The following table gives calculated values of density and mean nearest-neighbour distance for 8 crystals that contain zirconium. All values were obtained with PET-MAD-S 1.6 in UPET. Calculations of this kind do not establish whether all of these crystals can be made, and some of them exist only on paper.

\begin{tabular}{lrr}
\hline
crystal & density (g/cm³) & mean nearest-neighbour distance (Å) \\
\hline
ZrHfTaN3 (P3m1) & 11.85 & 2.2290 \\
ZrHfN2 (P4/nmm) & 10.39 & 2.2619 \\
ZrPtGe (P4/nmm) & 9.45 & 2.7338 \\
SrZrBi2 (R-3m) & 7.69 & 3.1144 \\
Zr2Nb6C3N5 (P3m1) & 7.46 & 2.2670 \\
ZrHfTi2O8 (Amm2) & 6.46 & 1.9749 \\
KLaZr2O6 (I-42m) & 5.48 & 2.1999 \\
ZrTiSi4 (C2/m) & 4.49 & 2.5106 \\
\hline
\end{tabular}

Comparing the density with the mean nearest-neighbour distance across the table reveals no consistent pattern. The mean nearest-neighbour distance ranges from 1.9749 Å for ZrHfTi2O8 to 3.1144 Å for SrZrBi2.